### Table of effective electron mass, effective hole mass and band gap for crystals that contain indium

Calculated effective electron mass, effective hole mass and band gap are given here for 14 crystals that contain indium. The method is PBE, and the program is VASP.

| crystal | structure | electron mass (mₑ) | hole mass (mₑ) | band gap (eV) |
|---|---|---|---|---|
| Al2In2SbAs2P | C2 | 0.05 | 0.1 | 0.549 |
| Ga2In3P5 | I-4m2 | 0.06 | 0.1 | 0.720 |
| In2BN3 | P6_3mc | 0.06 | 0.1 | 0.304 |
| Al3InSb2AsP | Pmm2 | 0.09 | 0.2 | 0.469 |
| Al3InAs2P2 | Pmm2 | 0.31 | 0.2 | 1.188 |
| ScInN2 | P-3m1 | 0.37 | 0.4 | 0.712 |
| Sc3InBN5 | R3m | 0.50 | 0.6 | 0.778 |
| ScAl2InN4 | R-3m | 0.48 | 0.7 | 1.495 |
| Al2In5N7 | R-3m | 0.11 | 0.7 | 0.526 |
| LiInS2 | R3m | 0.19 | 0.8 | 0.685 |
| Li4InAg3S4 | P-43m | 0.72 | 1.2 | 1.028 |
| Cs2InAuBr6 | Pmn2_1 | 0.48 | 1.7 | 0.568 |
| ScInCu2O4 | P-31m | 0.62 | 2.5 | 1.184 |
| TaInSi2O8 | I-4m2 | 1.50 | 2.6 | 3.556 |

In most pairs of crystals, the one with the larger effective hole mass also has the larger effective electron mass. The tendency fails for LiInS2 and Sc3InBN5. The effective hole mass is 0.8 mₑ for LiInS2 and 0.6 mₑ for Sc3InBN5. The effective electron mass is 0.19 mₑ for LiInS2 and 0.50 mₑ for Sc3InBN5, so that of LiInS2 is smaller.